The table below gives the elastic constant C11, elastic constant C44, formation energy and shear modulus of 15 crystals that contain yttrium. All values come from MACE-MPA-0 calculations carried out in MACE.

```
crystal           C11 (GPa)  C44 (GPa)  formation energy (eV/atom)  shear modulus (GPa)
Y2InSn5 (I4/mmm)         92         26                       -0.44                19.82
LaYBr3Cl3 (P-6)          33         26                       -2.28                14.35
YGaIn2O6 (P-6m2)        220         53                       -2.17                46.87
Gd2YO2 (I4/mmm)         106         18                       -2.24                26.93
Y2InPb5 (I4/mmm)         76         19                       -0.31                14.54
YZr2Hf (P3m1)           141         37                        0.06                38.66
Y2Ga5In (I4/mmm)        114         45                       -0.51                37.51
Y3ScB8 (P6/mmm)         390        126                       -0.62               140.65
Y4P2S3 (P-6m2)          115         19                       -1.54                25.17
LiYSO (P3m1)            124         15                       -2.34                26.23
YInO3 (R32)             240         56                       -2.67                55.31
Y3Sc2AlN6 (P3m1)        345        117                       -1.61               115.81
La2YGaO6 (R-3)          224         33                       -3.18                42.94
YAl2Ga5O12 (R3)         329         73                       -2.44                81.24
La3YN (Pm-3m)            74         36                       -0.52                28.05
```

Among these crystals, Y3ScB8 has the highest shear modulus, 140.65 GPa, and LaYBr3Cl3 the lowest, 14.35 GPa. The table shows a general tendency for the elastic constant C11 to rise as the shear modulus rises. Compare La3YN with Y4P2S3. The shear modulus of La3YN is higher (28.05 GPa against 25.17 GPa), while its elastic constant C11 is lower (74 GPa against 115 GPa). Another exception involves Y2Ga5In and LiYSO. Although Y2Ga5In has the higher shear modulus of the two, 37.51 GPa compared with 26.23 GPa, its elastic constant C11 (114 GPa) is lower than that of LiYSO (124 GPa).